## Elastic constant C11, transverse speed of sound and density across crystals that contain selenium

Listed here are 11 crystals that contain selenium, each with its elastic constant C11, transverse speed of sound and density as calculated in LAMMPS 22 Jul 2025 at the Stillinger-Weber level. Not every crystal here is necessarily one that can be made. Calculations of this kind do not settle that question, and some entries exist only on paper.

```
crystal     structure  C11 (GPa)  transverse speed of sound (km/s)  density (g/cm³)
Hg5Te2Se3         R3m         70                             1.411              8.2
Hg3TeSe2       P6_3mc         70                             1.418              8.2
Hg5TeSe4        I-4m2         72                             1.447              8.2
Hg7Se3S4          R3m         92                             1.649              8.0
Zn2HgTe2Se       P3m1         78                             1.749              6.6
Cd5Te4Se          R3m         75                             1.917              5.9
ZnCd2HgSe4       P3m1        100                             2.053              6.3
Cd2Hg2SeS3       P3m1        103                             2.146              6.5
Zn5Hg3SeS7       P3m1        126                             2.205              5.8
Zn5Cd2Se7         R3m        113                             2.331              5.4
Zn7Se2S5        I-4m2        119                             2.523              4.4
```

The 8 crystals that contain mercury have a mean density of 7.2 g/cm³, while the others average 5.2 g/cm³. As a rule of thumb for this table, a higher density goes along with a lower transverse speed of sound, though not in every case. Cd2Hg2SeS3 and Cd5Te4Se break the pattern: Cd2Hg2SeS3 has the higher density of the two (6.5 g/cm³ versus 5.9 g/cm³), and still its transverse speed of sound (2.146 km/s) is higher than that of Cd5Te4Se (1.917 km/s).